Listed here are 7 crystals of space group P2_1/c that contain oxygen together with their effective electron mass and band gap, each value having been calculated at the PBEsol level in the unnamed code.

| crystal | electron mass (mₑ) | band gap (eV) |
|---|---|---|
| V2O5 | 1.0 | 1.5 |
| LuScAl2O6 | 0.4 | 3.1 |
| Sb2O5 | 0.2 | 0.4 |
| ScAl2BiO6 | 0.7 | 1.8 |
| I2O5 | 0.8 | 2.7 |
| YScAl2O6 | 0.5 | 3.3 |
| SrTiGeO5 | 1.0 | 2.9 |

The values of the band gap and the effective electron mass vary independently of each other in this table, as far as can be seen. The extremes of the band gap in this set are YScAl2O6, at 3.3 eV, and Sb2O5, at 0.4 eV, the former being the largest and the latter the smallest. Calculations with PBEsol tend to give band gaps below the measured values.